## Results for crystals of space group C2/m: formation energy and Debye temperature

Using UPET with PET-OMAD-S, I calculated the formation energy and Debye temperature of 11 crystals of space group C2/m, as listed below. The mean atomic mass did not need a calculation and simply followed from the chemical formula.

| crystal | formation energy (eV/atom) | mean atomic mass (u) | elastic Debye temperature (K) |
|---|---|---|---|
| In2PdPt | −0.3392 | 132.8 | 190 |
| Zr3Hf3N4 | −1.6313 | 86.5 | 428 |
| Hf3Ta2N5 | −1.6065 | 96.7 | 440 |
| Si5Ge | 0.0051 | 35.5 | 496 |
| TiTa2Al9 | −0.3477 | 54.4 | 507 |
| HfTaC2 | −0.9001 | 95.9 | 511 |
| Ta3Nb2C5 | −0.6708 | 78.9 | 524 |
| NbReSi4 | −0.5121 | 65.2 | 585 |
| Sc3In2N5 | −1.1585 | 43.5 | 620 |
| Ti4Ta3VC8 | −0.8399 | 55.1 | 652 |
| Sc2AlGaN4 | −1.3893 | 30.3 | 769 |

In terms of Debye temperature, Sc2AlGaN4 was at the top with 769 K and In2PdPt at the bottom with 190 K. Crystals with a higher mean atomic mass mostly had a lower Debye temperature. This did not hold for NbReSi4 compared with Si5Ge. With a higher mean atomic mass of 65.2 u against 35.5 u, NbReSi4 still had a higher Debye temperature, 585 K against 496 K. Another exception was Ta3Nb2C5. Its mean atomic mass of 78.9 u was higher than the 54.4 u of TiTa2Al9, but its Debye temperature, 524 K, was higher than the 507 K of TiTa2Al9.